Take 10 crystals of two elements. Their minimum optical phonon frequency and volume per atom were worked out with r2SCAN in the unnamed code, and that is what the table shows.

\begin{tabular}{lrrr}
\hline
crystal & structure & min. optical phonon at Γ (cm⁻¹) & volume per atom (Å³) \\
\hline
Mg2C & antifluorite & 381.27 & 13.3 \\
Pt3Rh & Cu3Au type & 127.82 & 14.9 \\
InN & wurtzite & 87.01 & 15.6 \\
ZnS & wurtzite & 71.91 & 19.6 \\
La2Se3 & P-3m1 & 66.17 & 30.4 \\
ZnS & R3m & 49.55 & 19.6 \\
AuP2 & P2\_1/c & 41.55 & 19.2 \\
InSb & wurtzite & 31.65 & 35.2 \\
BaAu5 & P6/mmm & 26.87 & 23.3 \\
InBi & wurtzite & 20.36 & 38.6 \\
\hline
\end{tabular}

Looking across the table, a higher minimum optical phonon frequency tends to come with a smaller volume per atom. Compare La2Se3 with AuP2. The minimum optical phonon frequency is higher for La2Se3 (66.17 cm⁻¹ against 41.55 cm⁻¹), but the volume per atom of La2Se3 is larger (30.4 Å³ against 19.2 Å³). Of all the crystals here, the volume per atom is largest for InBi (38.6 Å³) and smallest for Mg2C (13.3 Å³). The 3 crystals that contain indium have a mean volume per atom of 29.8 Å³, while the others average 20.0 Å³.